Worked example: distance to the site's neighbours, substitution energy and change in volume per atom of fluorine-doped crystals

A table of 7 fluorine-doped crystals is given below, with the distance to the site's neighbours, substitution energy and change in volume per atom of each. These quantities were computed with rVV10, and the unnamed code was used for the calculations.

```
crystal    crystal structure                                                            defect  mean distance to neighbours (Å)  substitution energy (eV)  change in volume (%)
TiMoSe2S2               P3m1                                         F-doped, cell of 24 atoms                            2.298                      −0.5                  −1.8
HfSnSe2S2               P3m1                                         F-doped, cell of 24 atoms                            2.378                      −1.5                  −1.7
ReW3SeS7                P3m1                                         F-doped, cell of 36 atoms                            2.332                      −0.2                  −1.2
TaS2                    R-3m                                         F-doped, cell of 24 atoms                            2.367                      −1.8                  −0.6
MoO3                  P2_1/m                                         F-doped, cell of 32 atoms                            2.069                      −0.5                  −0.1
CrO3                    Ama2                                         F-doped, cell of 32 atoms                            1.894                      −0.1                   0.0
WMoO6                     Pm  F-doped, +3% biaxial strain in the (001) plane, cell of 32 atoms                            2.154                      −0.9                   0.5
```

The distance to the site's neighbours ranges from 1.894 Å for F-doped CrO3 to 2.378 Å for F-doped HfSnSe2S2. In general, the distance to the site's neighbours tends to be smaller where the substitution energy is higher. This is a tendency, not a strict rule. Not all crystals follow the trend, as F-doped ReW3SeS7 and F-doped WMoO6 show. The substitution energy is higher for F-doped ReW3SeS7 (−0.2 eV versus −0.9 eV), but the distance to the site's neighbours of F-doped ReW3SeS7, 2.332 Å, is larger than that of F-doped WMoO6, 2.154 Å. If only the 4 crystals that contain sulfur are considered, a mean distance to the site's neighbours of 2.344 Å is obtained, compared with 2.039 Å for the remaining crystals.